**Data brief: lattice parameter b and density of crystals of space group P2 that contain oxygen**

Below are 10 crystals of space group P2 that contain oxygen with their lattice parameter b and density. All values were calculated with PBE using Quantum ESPRESSO 7.5.

| crystal | b (Å) | density (g/cm³) |
|---|---|---|
| NaAlMo2O8 | 5.7778 | 4.578 |
| Hf2TiSnO8 | 5.5935 | 6.594 |
| SiGe3O8 | 5.3326 | 5.677 |
| ZrHf2MoO8 | 5.6803 | 6.644 |
| Li2MnFeO4 | 5.9156 | 4.278 |
| CdW2SnO8 | 6.1860 | 7.257 |
| LaYTa2O8 | 5.6677 | 7.440 |
| AlAuMo2O8 | 5.7871 | 6.577 |
| HfTi3O8 | 5.6214 | 5.699 |
| SiGe2SnO8 | 5.4391 | 5.939 |

The density of LaYTa2O8 is the highest in the table, at 7.440 g/cm³, and that of Li2MnFeO4 the lowest, at 4.278 g/cm³. In this table the density and the lattice parameter b show no clear relation. Volumes from PBE tend to be a little larger than measured ones, which makes densities slightly low.